## Surface energy and mean nearest-neighbour distance of films with (0001) faces

Listed here are the surface energy and mean nearest-neighbour distance of 9 films with (0001) faces. All values were obtained from SevenNet-0 calculations run in SevenNet 0.13.0.

```
crystal,crystal structure,film,surface energy (J/m²),mean nearest-neighbour distance (Å)
Al2O3(0001),R-3c,4.3 Å,1.6,1.7505
Ti2O3(0001),R-3c,9.3 Å,1.1,1.9471
ZnSnO3(0001),R-3,19.1 Å,0.3,2.0294
La2O3(0001),P-3m1,12.1 Å,0.7,2.4318
MnFe2Ni9(0001),P-3m1,6.1 Å,1.7,2.4718
Fe2Ni9Pt(0001),P-3m1,6.2 Å,2.0,2.4793
TaNb2Ru9(0001),P-3m1,20.0 Å,2.1,2.6786
Y(0001),hcp,13.9 Å,0.5,3.5639
Na(0001),hcp,6.2 Å,0.1,3.6729
```

No clear relation between surface energy and mean nearest-neighbour distance is seen in this table. The lowest surface energy is obtained for Na(0001) (0.1 J/m²) and the highest surface energy for TaNb2Ru9(0001) (2.1 J/m²).